## Crystals of space group P4/mmm that contain nitrogen: calculated lattice parameter a, minimum optical phonon frequency and maximum zone-centre phonon frequency without LO shift

The table lists the lattice parameter a, minimum optical phonon frequency and maximum zone-centre phonon frequency without LO shift of 14 crystals of space group P4/mmm that contain nitrogen. All values were calculated with PBE in SIESTA 5.4.2.

```
crystal    a (Å)  min. optical phonon at Γ (cm⁻¹)  max. phonon at Γ, no LO shift (cm⁻¹)
La2PN       4.05                           −206.8                                   262
ScInN2      3.27                            149.0                                   490
ZrHfN2      3.24                            166.5                                   493
HfNbN2      3.17                             99.6                                   496
YScN2       3.35                           −168.8                                   513
Hf2CN       3.26                            151.2                                   538
HfTiN2      3.13                            203.8                                   543
ZrTiN2      3.16                            218.4                                   554
ZrNbCN      3.24                            191.0                                   573
YAlN2       3.27                           −298.1                                   591
ZrTaCN      3.24                            170.2                                   594
Cr2FeRuN    3.81                           −178.3                                   684
Sc3AlN4     3.14                             85.1                                   731
Li5GaTeN2   4.41                             45.4                                   770
```

Of all crystals in the table, ZrTiN2 has the highest minimum optical phonon frequency, at 218.4 cm⁻¹. The lowest minimum optical phonon frequency belongs to YAlN2, at −298.1 cm⁻¹. As a tendency, the lattice parameter a is smaller in crystals whose minimum optical phonon frequency is higher. This does not hold for every pair.

ZrHfN2 and Sc3AlN4 go against this tendency. The minimum optical phonon frequency of ZrHfN2 is higher, 166.5 cm⁻¹ against 85.1 cm⁻¹. Yet its lattice parameter a is larger, 3.24 Å against 3.14 Å. The tendency also fails for Li5GaTeN2 and YAlN2. Of the two, Li5GaTeN2 has the higher minimum optical phonon frequency, 45.4 cm⁻¹ against −298.1 cm⁻¹. Even so, its lattice parameter a of 4.41 Å is larger than the value of 3.27 Å for YAlN2. In this table, an imaginary frequency is listed as a negative number. Such a frequency shows that the structure is not stable in this form.